Computed band gaps of crystals of space group I-42d

Calculations with PBEsol, performed in ABINIT, yield the band gaps of the 13 crystals of space group I-42d listed below. Unlike the other columns, the mean atomic mass is obtained from the formula and not from calculation.

| crystal | band gap (eV) | mean atomic mass (u) |
|---|---|---|
| BeSnSb2 | 0.000 | 92.8 |
| AlCuSe2 | 0.928 | 62.1 |
| LiInTe2 | 1.449 | 94.2 |
| ZnGeAs2 | 0.153 | 72.0 |
| MgSiP2 | 1.149 | 28.6 |
| ScAlN2 | 2.637 | 25.0 |
| GaInP2 | 1.097 | 61.6 |
| MgCdTe2 | 1.503 | 98.0 |
| InAlN2 | 1.389 | 42.5 |
| Ga2SbP | 0.769 | 73.0 |
| BeSnP2 | 0.788 | 47.4 |
| TiAlN2 | 0.000 | 25.7 |
| In2SbAs | 0.000 | 106.6 |

A relation between the mean atomic mass and the band gap is not apparent from these data.